Each of the 8 single layers in this table has its band gap, electron affinity and ionisation energy given, calculated with PBE+D4 in CP2K. Before these calculations, the structures had been relaxed with PBE+D3(BJ).

```
crystal	band gap (eV)	electron affinity (eV)	ionisation energy (eV)
Sb2TeSe2	0.8	4.55	5.376
MgZnBr4	3.5	3.58	7.094
As4Se3S3	0.9	4.41	5.276
CuCl2	1.0	5.95	6.995
Tl2O	0.9	3.83	4.716
CdSbSe3	0.9	4.80	5.708
AlCl3	5.5	2.53	8.005
In2Cd2O5	0.9	7.00	7.921
```

Crystals with a larger band gap mostly have a higher ionisation energy too. CuCl2 and In2Cd2O5 go against this. CuCl2 has the larger band gap, 1.0 eV to 0.9 eV, while its ionisation energy of 6.995 eV is lower than the 7.921 eV of In2Cd2O5. A further exception is Tl2O compared with Sb2TeSe2. By band gap, Tl2O comes out ahead with 0.9 eV against 0.8 eV. Its ionisation energy is nonetheless lower, 4.716 eV against 5.376 eV. The band gap ranges from 0.8 eV for Sb2TeSe2 up to 5.5 eV for AlCl3. Split the table: 3 crystals contain selenium. Their mean band gap is 0.9 eV, against 2.4 eV for the rest.